### Films that contain indium: surface energy, electron affinity and band gap

Here is a table of 9 films that contain indium with their surface energy, electron affinity and band gap, all calculated with r2SCAN in the unnamed code.

```
crystal          crystal structure    film  surface energy (J/m²)  electron affinity (eV)  band gap (eV)
Sc4InN5(110)                I4/mmm   4.5 Å                  1.228                    2.36            1.5
YSc2InN4(100)                I-4m2   4.6 Å                  1.032                    2.36            1.3
InCuO2(11-20)                 P3m1   3.5 Å                  0.598                    4.02            1.0
GaInAs2(11-20)                 R3m  12.5 Å                  0.577                    4.05            1.1
AlInSbAs(11-20)               P3m1  13.0 Å                  0.532                    4.03            1.1
ZnInAsTe(11-20)                R3m   8.6 Å                  0.446                    3.88            1.4
AlIn4Sb5(010)                   Cm   4.6 Å                  0.395                    3.68            1.4
InSb(110)              zinc blende   4.6 Å                  0.371                    3.70            1.3
GaInSbAs(11-20)                R3m   4.4 Å                  0.334                    3.64            1.6
```

If you compare band gaps and electron affinities, the crystals with the larger band gaps mostly have the smaller electron affinities. ZnInAsTe(11-20) and YSc2InN4(100) are a case where the trend breaks. Although ZnInAsTe(11-20) has the larger band gap, at 1.4 eV versus 1.3 eV, its electron affinity is larger, at 3.88 eV versus 2.36 eV.